## Calculated lattice parameter a and minimum optical phonon frequency for crystals with the Heusler structure

The table below gives the lattice parameter a and minimum optical phonon frequency for 17 crystals with the Heusler structure. All numbers come from PBEsol calculations run in VASP.

```
crystal,a (Å),min. optical phonon at Γ (cm⁻¹)
TiGaNi2,5.81,123
Al2NiRu,5.84,209
TaZn2Ru,6.09,114
Li2TiAl,6.14,241
MgZnPd2,6.14,132
AlRuMo2,6.17,-76
Ti2AlMo,6.29,168
MnAlAu2,6.29,86
MgZn2Ag,6.32,124
NiAu2Sn,6.41,92
LiPd2Bi,6.45,93
Sc2ZnIr,6.47,96
Mg2CdAg,6.71,79
Li2InSn,6.73,80
NaAg2Sb,6.84,71
NaSrHg2,7.61,45
Cs2BrCl,8.33,59
```

The lattice parameter a and the minimum optical phonon frequency seem to move in opposite directions. There may be exceptions to this. The trend does not hold for Sc2ZnIr and AlRuMo2. Sc2ZnIr has a lattice parameter a of 6.47 Å, while AlRuMo2 has 6.17 Å. However, Sc2ZnIr has a minimum optical phonon frequency of 96 cm⁻¹, which is higher than the -76 cm⁻¹ of AlRuMo2.

Ti2AlMo and TaZn2Ru also do not follow the tendency. Of the two, Ti2AlMo has the larger lattice parameter a, 6.29 Å compared with 6.09 Å. Its minimum optical phonon frequency, however, is higher. It is 168 cm⁻¹ for Ti2AlMo and 114 cm⁻¹ for TaZn2Ru. The mean lattice parameter a differs between two groups. It is 6.02 Å for the 3 crystals that contain nickel. It is 6.61 Å for the others. The largest lattice parameter a in the table belongs to Cs2BrCl (8.33 Å). The smallest lattice parameter a belongs to TiGaNi2 (5.81 Å). The lattice parameter a of MgZnPd2 (6.14 Å) is almost equal to that of AlRuMo2 (6.17 Å). Yet the minimum optical phonon frequency differs clearly, with 132 cm⁻¹ for MgZnPd2 and -76 cm⁻¹ for AlRuMo2.

A negative entry in this table should be read as an imaginary frequency. If a structure has an imaginary frequency, it is not stable in this form.